For 8 point defects in crystals that contain cadmium we calculated the change in volume per atom and distance to the site's neighbours with PBE in SIESTA 5.4.2, and the table collects the results.

\begin{tabular}{lrrrr}
\hline
crystal & crystal structure & defect & change in volume (\%) & mean distance to neighbours (Å) \\
\hline
ZnCdO2 & P3m1 & 25\% N, −2.4\% biaxial strain in the (0001) plane & 1.19 & 2.16 \\
CaCdF4 & Pmmn & Ag-doped, cell of 24 atoms & 0.38 & 2.41 \\
Zn3CdSeS3 & P3m1 & Mg-doped, +3\% biaxial strain in the (0001) plane, cell of 32 atoms & 0.48 & 2.49 \\
ZnCd3Se2S2 & Pm & 8.33\% In, +1.2\% biaxial strain in the (001) plane & 0.84 & 2.69 \\
CdS2 & Pa-3 & 6.25\% Cl & 1.13 & 2.74 \\
Cd5HgTe3S3 & P3m1 & 16.7\% Bi & 0.30 & 2.95 \\
CsCdF3 & cubic perovskite & Ba-doped, cell of 40 atoms & 0.97 & 2.96 \\
Cd3TeSeS & P3m1 & 16.7\% I & 3.11 & 3.10 \\
\hline
\end{tabular}

Knowing the distance to the site's neighbours of a crystal here doesn't let you guess its change in volume per atom. There is no clear pattern between them. Of all the crystals here, Cd3TeSeS with 16.7% I has the largest distance to the site's neighbours, at 3.10 Å, and ZnCdO2 with 25% N has the smallest, at 2.16 Å.